Table: volume per atom, maximum zone-centre phonon frequency without LO shift, band gap and Fermi velocity for crystals that contain strontium

The table lists 11 crystals that contain strontium. For each, the volume per atom, maximum zone-centre phonon frequency without LO shift, band gap and Fermi velocity come from r2SCAN calculations run in VASP 6.6.1.

<table>
<tr><th>crystal</th><th>volume per atom (Å³)</th><th>max. phonon at Γ, no LO shift (cm⁻¹)</th><th>band gap (eV)</th><th>mean Fermi velocity (×10⁵ m/s)</th></tr>
<tr><td>SrP2 (I4/mmm)</td><td>25.4</td><td>613</td><td>0.0</td><td>6.31</td></tr>
<tr><td>SrAu2 (P6/mmm)</td><td>25.5</td><td>121</td><td>0.0</td><td>8.48</td></tr>
<tr><td>SrN2 (I4/mmm)</td><td>15.2</td><td>1583</td><td>0.0</td><td>5.20</td></tr>
<tr><td>SrSi2 (CdI2 type)</td><td>23.5</td><td>417</td><td>0.0</td><td>6.46</td></tr>
<tr><td>SrMg (CsCl type)</td><td>36.9</td><td>171</td><td>0.0</td><td>5.22</td></tr>
<tr><td>SrCuO2 (P4/mmm)</td><td>13.2</td><td>517</td><td>0.0</td><td>6.88</td></tr>
<tr><td>SrAlGa (P-6m2)</td><td>26.8</td><td>293</td><td>0.0</td><td>5.31</td></tr>
<tr><td>SrAlSi (P-6m2)</td><td>24.9</td><td>435</td><td>0.0</td><td>6.01</td></tr>
<tr><td>SrAlSn (P-6m2)</td><td>29.3</td><td>325</td><td>0.0</td><td>6.74</td></tr>
<tr><td>SrHg (CsCl type)</td><td>31.3</td><td>88</td><td>0.0</td><td>6.65</td></tr>
<tr><td>SrAlGe (P-6m2)</td><td>25.4</td><td>361</td><td>0.0</td><td>6.18</td></tr>
</table>

SrN2 has the highest maximum zone-centre phonon frequency without LO shift in the table (1583 cm⁻¹). The lowest maximum zone-centre phonon frequency without LO shift belongs to SrHg (88 cm⁻¹). There is a tendency for the maximum zone-centre phonon frequency without LO shift to be lower in crystals whose volume per atom is larger. Compare SrP2 with SrSi2: volume per atom 25.4 Å³ against 23.5 Å³, maximum zone-centre phonon frequency without LO shift 613 cm⁻¹ against 417 cm⁻¹. The volume per atom of SrP2 is larger, and still its maximum zone-centre phonon frequency without LO shift is higher. SrAlSn and SrAu2 do not fit the tendency either. With 29.3 Å³, the volume per atom of SrAlSn is larger than the 25.5 Å³ of SrAu2, but the maximum zone-centre phonon frequency without LO shift of SrAlSn is higher, at 325 cm⁻¹ against 121 cm⁻¹. Down one group, with the rest of the formula fixed, the maximum zone-centre phonon frequency without LO shift falls at each step: SrAlSi 435 cm⁻¹, SrAlGe 361 cm⁻¹, SrAlSn 325 cm⁻¹.